# Maximum shift of a host atom, outward shift of the neighbours, defect formation energy and density of states near the Fermi level in point defects in crystals that contain niobium

Below are maximum shift of a host atom, outward shift of the neighbours, defect formation energy and density of states near the Fermi level for 7 point defects in crystals that contain niobium. All values come from r2SCAN+SOC calculations run in the unnamed plane-wave code.

| crystal | crystal structure | defect | max. shift of a host atom (Å) | mean outward shift of neighbours (Å) | defect formation energy (eV) | DOS within 0.4 eV of the Fermi level (states/eV per atom) |
|---|---|---|---|---|---|---|
| NbWSi2C4 | P3m1 | W vacancy, cell of 31 atoms | 0.14 | 0.111 | 1.9 | 0.26 |
| TaNbC2 | R-3m | Ta vacancy, cell of 27 atoms | 0.13 | 0.062 | 4.0 | 0.27 |
| Nb10Si6C | P-31m | Si vacancy, cell of 33 atoms | 0.10 | -0.021 | 3.5 | 0.46 |
| Sr3NbAl2O9 | P-3m1 | Sr vacancy (site 2 of 2), cell of 44 atoms | 0.10 | 0.060 | 9.7 | 0.44 |
| Nb3Ru | P4/mmm | Ru vacancy, cell of 31 atoms | 0.05 | -0.048 | 3.6 | 0.67 |
| Zr3NbC2N2 | R-3m | Zr-on-Nb antisite, cell of 32 atoms | 0.04 | 0.037 | -0.6 | 0.30 |
| TaNb4Mo5 | P4/mmm | Nb-on-Ta antisite, cell of 40 atoms | 0.01 | -0.001 | 0.1 | 0.70 |

In general, the outward shift of the neighbours decreases as the density of states near the Fermi level increases, though not in every case. The trend does not always hold. The Sr vacancy in Sr3NbAl2O9 has a higher density of states near the Fermi level than the Zr-on-Nb antisite in Zr3NbC2N2 (0.44 states/eV per atom against 0.30 states/eV per atom), yet its outward shift of the neighbours is larger: 0.060 Å compared with 0.037 Å. The 4 crystals that contain carbon have a mean density of states near the Fermi level of 0.32 states/eV per atom, the others one of 0.60 states/eV per atom. The density of states near the Fermi level ranges from 0.26 states/eV per atom for the W vacancy in NbWSi2C4 to 0.70 states/eV per atom for the Nb-on-Ta antisite in TaNb4Mo5.

Defect energies are given for neutral defects, with atoms exchanged with the pure elements.